## Volume per atom and density of crystals of space group Immm

This table gives volume per atom and density for 9 crystals of space group Immm. The values are not measured. They were calculated with SevenNet-0+D3(BJ), using SevenNet 0.13.0. Unlike the other columns, the mean atomic mass is fixed by the formula and needs no calculation.

\begin{tabular}{lrrr}
\hline
crystal & mean atomic mass (u) & volume per atom (Å³) & density (g/cm³) \\
\hline
Hf2GeSnO8 & 56.4 & 11.7 & 7.970 \\
Sc6AlN7 & 28.2 & 10.8 & 4.353 \\
Sc6InN7 & 34.5 & 11.4 & 5.041 \\
Mg4CdO5 & 29.0 & 10.2 & 4.704 \\
Sc2GaN3 & 33.6 & 10.7 & 5.226 \\
Hf2TiSnO8 & 54.3 & 12.0 & 7.497 \\
Cd2HgF6 & 59.9 & 13.8 & 7.202 \\
SiGeO4 & 27.5 & 8.7 & 5.240 \\
Sc6GaN7 & 31.3 & 10.9 & 4.752 \\
\hline
\end{tabular}

Of all crystals in the table, Cd2HgF6 has the largest volume per atom and SiGeO4 the smallest. When the crystals are compared by mean atomic mass, those with a higher mean atomic mass mostly also have a larger volume per atom.

Hf2GeSnO8 and Hf2TiSnO8 do not follow this tendency. Hf2GeSnO8 has the higher mean atomic mass (56.4 u against 54.3 u), but its volume per atom is smaller (11.7 Å³ against 12.0 Å³). The series Sc6AlN7 10.8 Å³, Sc6GaN7 10.9 Å³, Sc6InN7 11.4 Å³ differs in one element only, which moves down a group of the periodic table. Along the series the volume per atom increases at every step.